For 12 point defects in crystals that contain indium, the table reports substitution energy and density of states near the Fermi level as obtained from calculations with PBEsol. These calculations were carried out in GPAW.

```
crystal     crystal structure                      defect  substitution energy (eV)  DOS within 0.4 eV of the Fermi level (states/eV per atom)
MgIn2                  I4/mmm  Ag-doped, cell of 27 atoms                      0.18                                                      0.434
In2TeSe                  R-3m   S-doped, cell of 28 atoms                      0.05                                                      0.465
TiNbInC                 P-6m2  Ag-doped, cell of 32 atoms                      0.93                                                      0.429
Al3InC3                 P-6m2  Sn-doped, cell of 28 atoms                     -0.07                                                      0.273
AlInTe3                   R-3  Pb-doped, cell of 30 atoms                      1.26                                                      0.197
GaIn2Sb3                 P3m1  Hg-doped, cell of 24 atoms                      0.56                                                      0.151
KNa3Al2In2              P-4m2  Sn-doped, cell of 32 atoms                     -0.10                                                      0.240
CaIn2Si2                 Cmm2  Sb-doped, cell of 30 atoms                     -0.51                                                      0.209
GaInPt           half-Heusler  Ag-doped, cell of 24 atoms                      0.91                                                      0.394
GaInSbAs                  R3m  Si-doped, cell of 28 atoms                      1.14                                                      0.161
InPt5P                 P4/mmm  Cd-doped, cell of 28 atoms                      0.55                                                      0.252
In3AsPN                  P3m1   S-doped, cell of 24 atoms                     -0.77                                                      0.122
```

Of the crystals listed, Pb-doped AlInTe3 has the highest substitution energy, at 1.26 eV. The lowest substitution energy belongs to S-doped In3AsPN, at -0.77 eV. The table shows no clear relation between the substitution energy and the density of states near the Fermi level. Crystals that contain gallium number 3 in this table. Their mean substitution energy is 0.87 eV, compared with 0.17 eV for the others.